# Calculated volume per atom and longitudinal speed of sound for crystals that contain silicon

Each row holds one of 14 crystals that contain silicon, with its volume per atom and longitudinal speed of sound as calculated by PET-OMAD-S in UPET.

| crystal | volume per atom (Å³) | longitudinal speed of sound (km/s) |
|---|---|---|
| GaAuSiSe4 (I-4) | 24.2 | 3.3 |
| NbWSi2Ge2 (Amm2) | 14.6 | 6.2 |
| NbV2Si6 (C222) | 13.1 | 8.2 |
| TaNbSi (Fmmm) | 15.9 | 5.1 |
| ZrSiGe4Sn2 (Cm) | 24.6 | 4.0 |
| Si4Ge3Sn (Pm-3m) | 18.5 | 5.1 |
| WSiN2 (P3m1) | 10.4 | 6.9 |
| Si9SnC2 (Cm) | 16.7 | 6.3 |
| Si2Ge2C (Cm) | 16.5 | 6.8 |
| WSiAs (P4/nmm) | 15.1 | 5.2 |
| SiGeSn2 (P2/c) | 27.6 | 3.9 |
| HfSi2C3 (Cmc2_1) | 11.8 | 7.0 |
| Si2Ge3Sn (Cmc2_1) | 23.3 | 5.0 |
| LuPtSi (Pnma) | 17.5 | 4.1 |

As a rule, though not without exceptions, the longitudinal speed of sound is lower where the volume per atom is larger. NbV2Si6 and WSiN2 run against this tendency: NbV2Si6 has the larger volume per atom (13.1 Å³ against 10.4 Å³), yet its longitudinal speed of sound is higher (8.2 km/s against 6.9 km/s).